For 13 lead-doped crystals, the distance to the site's neighbours and substitution energy were calculated with PBEsol in VASP 6.6.1 and collected in the table below.

```
crystal     crystal structure                      defect  mean distance to neighbours (Å)  substitution energy (eV)
Ag2O                CdI2 type  Pb-doped, cell of 27 atoms                           2.1656                    -1.840
Al3BAs2P2                P3m1  Pb-doped, cell of 32 atoms                           2.5964                    -0.189
PrInPt4                 F-43m  Pb-doped, cell of 24 atoms                           3.1943                     0.605
V3Al                    Pm-3n  Pb-doped, cell of 32 atoms                           2.7860                     1.185
BiVO4                  I4_1/a  Pb-doped, cell of 24 atoms                           2.4659                     1.365
Al2In3AsP4                 Cm  Pb-doped, cell of 30 atoms                           2.7066                     1.524
Al4Bi2O9                 Pbam  Pb-doped, cell of 30 atoms                           2.2759                     1.575
AlGa2In2P5                R3m  Pb-doped, cell of 30 atoms                           2.6379                     1.713
YScInN3                  P3m1  Pb-doped, cell of 24 atoms                           2.4526                     2.319
Al3Co              Cu3Au type  Pb-doped, cell of 32 atoms                           2.8067                     2.625
ZnGa4CdO8               F-43m  Pb-doped, cell of 28 atoms                           2.2704                     3.720
YSc2N3                   Pmmm  Pb-doped, cell of 24 atoms                           2.3408                     6.134
Zr2Hf2C3N                R-3m  Pb-doped, cell of 32 atoms                           2.4384                     7.604
```

The distance to the site's neighbours ranged from 2.1656 Å for Pb-doped Ag2O to 3.1943 Å for Pb-doped PrInPt4. The distance to the site's neighbours and the substitution energy showed no clear relation in this table. The distance to the site's neighbours was about the same for Pb-doped YScInN3 (2.4526 Å) and Pb-doped Zr2Hf2C3N (2.4384 Å), while the substitution energy was not: 2.319 eV for Pb-doped YScInN3, 7.604 eV for Pb-doped Zr2Hf2C3N. The energies listed are for neutral defects, taking the pure elements as the source and sink of exchanged atoms.